# Calculated effective electron mass, volume per atom and formation energy of crystals that contain arsenic

Below are 10 crystals that contain arsenic. The effective electron mass, volume per atom and formation energy shown for them are r2SCAN results from VASP 6.6.1. One column is different. The mean atomic mass comes from the formula, not from the calculations.

```
crystal,electron mass (mₑ),volume per atom (Å³),mean atomic mass (u),formation energy (eV/atom)
CsZnAs (P-6m2),0.09,30.68,91,-0.57
Ga3In2As5 (Cm),0.03,24.94,81,-0.41
Al5Ga3Sb7As (P1),0.07,28.46,79,-0.27
AlIn3As2P2 (Cmm2),0.09,25.56,73,-0.44
Ga4SbAsP2 (Cm),0.09,22.86,67,-0.36
NaAsSe2 (R3m),0.17,23.28,64,-0.56
MgGeAsP (P-4),0.66,23.25,51,-0.38
Al6As5N (P31m),0.17,20.12,46,-0.69
ZnAgAsO4 (I-4),0.35,14.63,45,-1.24
Co2As2O7 (C2/m),3.97,11.73,35,-1.31
```

CsZnAs has the largest volume per atom here, 30.68 Å³. Co2As2O7 has the smallest, 11.73 Å³. Put the volume per atom next to the mean atomic mass. Where the volume per atom is larger, the mean atomic mass is mostly higher as well. Compare Al5Ga3Sb7As with Ga3In2As5. The volume per atom is 28.46 Å³ for Al5Ga3Sb7As and 24.94 Å³ for Ga3In2As5. The mean atomic mass is 79 u for Al5Ga3Sb7As and 81 u for Ga3In2As5. So here the trend breaks, since the mean atomic mass of Al5Ga3Sb7As is lower.